Computed density, volume per atom and formation energy across crystals of space group Amm2 that contain nickel

Collected here are the density, volume per atom and formation energy of 9 crystals of space group Amm2 that contain nickel, as obtained from PBEsol calculations in Quantum ESPRESSO. No calculation is needed for the mean atomic mass, which is given by the formula.

```
crystal	density (g/cm³)	mean atomic mass (u)	volume per atom (Å³)	formation energy (eV/atom)
FeNiB2	7.292	34.0	7.8	-0.38
YNiC2	6.039	42.9	11.8	-0.40
Fe3CoNiPd	9.325	65.3	11.6	0.01
Mn2NiPd3Ge3	9.336	78.4	13.9	-0.30
Ni2Pd3PtSi3	10.180	79.6	13.0	-0.71
Ti2TaNiPd2Ge3	9.594	85.1	14.7	-0.64
Hf3Ti3Al2Ni	8.345	88.0	17.5	-0.29
NiPd3Pt2Si3	11.625	94.7	13.5	-0.71
Zr2NiPt	10.338	109.1	17.5	-0.77
```

- A tendency can be seen for the mean atomic mass to be higher in crystals whose density is higher.
- Against this trend, Mn2NiPd3Ge3 has a higher density than Hf3Ti3Al2Ni (9.336 g/cm³ and 8.345 g/cm³), but a mean atomic mass that is lower, 78.4 u as opposed to 88.0 u.
- Density equals mean atomic mass over volume per atom. For Hf3Ti3Al2Ni, the volume per atom is 17.5 Å³, compared with 13.9 Å³ for Mn2NiPd3Ge3, and this outweighs the heavier atoms, so Hf3Ti3Al2Ni is less dense.